# Calculated band gap and surface energy of films with (11-20) faces

Here we turn to 10 films with (11-20) faces, whose band gap and surface energy were calculated with PBEsol. All calculations were made in PySCF 2.15.1, and the table below sets out the results.

| crystal | crystal structure | film | band gap (eV) | surface energy (J/m²) |
|---|---|---|---|---|
| In2SbAs(11-20) | R3m | 6.7 Å | 0.2 | 0.47 |
| AlAg(11-20) | R-3m | 4.4 Å | 0.0 | 1.16 |
| HgTe(11-20) | wurtzite | 9.2 Å | 1.1 | 0.14 |
| InAlSb2(11-20) | R3m | 6.7 Å | 0.0 | 0.52 |
| NbWMo(11-20) | P3m1 | 6.7 Å | 0.0 | 3.26 |
| Bi(11-20) | R-3m | 9.1 Å | 0.0 | 0.45 |
| CdHgSeS(11-20) | R3m | 8.5 Å | 1.1 | 0.28 |
| CdSnSb2(11-20) | P3m1 | 9.2 Å | 0.3 | 0.33 |
| AlAu2Sn(11-20) | P-6m2 | 8.2 Å | 0.0 | 0.85 |
| AlBAs2(11-20) | R3m | 9.2 Å | 0.3 | 0.62 |

The surface energy spans a range from 0.14 J/m² for HgTe(11-20) up to 3.26 J/m² for NbWMo(11-20). On the whole, the surface energy is lower where the band gap is larger. This is a tendency, not a strict law. One departure from the rule is found in AlBAs2(11-20), whose band gap of 0.3 eV is larger than the 0.0 eV of Bi(11-20), while its surface energy of 0.62 J/m² is higher than the 0.45 J/m² of Bi(11-20).